## Calculated electron affinity and minimum direct gap of films with (11-20) faces

The table below lists the electron affinity and minimum direct gap of 8 films with (11-20) faces, which we calculate with RPBE in VASP. We use crystal structures that were relaxed beforehand with PBEsol.

| crystal | crystal structure | film | electron affinity (eV) | minimum direct gap (eV) |
|---|---|---|---|---|
| InN(11-20) | wurtzite | 5.3 Å | 4.57 | 0.465 |
| GaInSb2(11-20) | P3m1 | 6.7 Å | 4.25 | 0.980 |
| ZnHgSeS(11-20) | P3m1 | 10.1 Å | 4.22 | 1.180 |
| CuAgBr2(11-20) | R3m | 8.1 Å | 4.04 | 1.239 |
| SnPb2Se3(11-20) | P-3m1 | 4.3 Å | 3.16 | 1.425 |
| ScAgS2(11-20) | R3m | 7.4 Å | 3.80 | 1.739 |
| Zn2SeS(11-20) | R3m | 3.9 Å | 3.06 | 2.738 |
| ScAlO3(11-20) | R3c | 10.1 Å | 2.49 | 3.988 |

- ScAlO3(11-20) has the largest minimum direct gap in the table, 3.988 eV, and InN(11-20) has the smallest, 0.465 eV.
- The table shows a general tendency for the electron affinity to decrease as the minimum direct gap increases, although not in every case.
- Compared with SnPb2Se3(11-20), ScAgS2(11-20) has a larger minimum direct gap, 1.739 eV against 1.425 eV, but an electron affinity that is larger, 3.80 eV against 3.16 eV.